## Computed layer spacing, electron affinity and ionisation energy of sheets that contain selenium

For each of 7 sheets that contain selenium, the layer spacing, electron affinity and ionisation energy were calculated with rev-vdW-DF2 in VASP and entered in the table below.

| crystal | form | layer spacing (Å) | electron affinity (eV) | ionisation energy (eV) |
|---|---|---|---|---|
| Sn2Se3S | 2 layers | 5.96 | 5.50 | 6.12 |
| ZrSeS | 4 layers | 5.96 | 5.48 | 5.99 |
| Sn3Se4S2 | 2 layers | 6.04 | 5.53 | 6.22 |
| ZrHf2TiSe8 | 2 layers | 6.13 | 5.46 | 5.54 |
| MoSe2 | 4 layers | 6.50 | 4.32 | 5.24 |
| WSe2 | turned 180°, Se over W | 6.55 | 3.91 | 5.24 |
| GaSe | parallel, Se over Ga | 8.00 | 4.32 | 5.67 |

- For the 3 crystals that contain sulfur, the mean layer spacing comes to 5.99 Å. The remaining crystals average 6.79 Å.
- On the whole, the electron affinity is smaller where the layer spacing is larger.
- The tendency fails for Sn3Se4S2 relative to ZrSeS: the layer spacing is larger for Sn3Se4S2 (6.04 Å, as against 5.96 Å), whereas the electron affinity is larger (5.53 eV, as against 5.48 eV).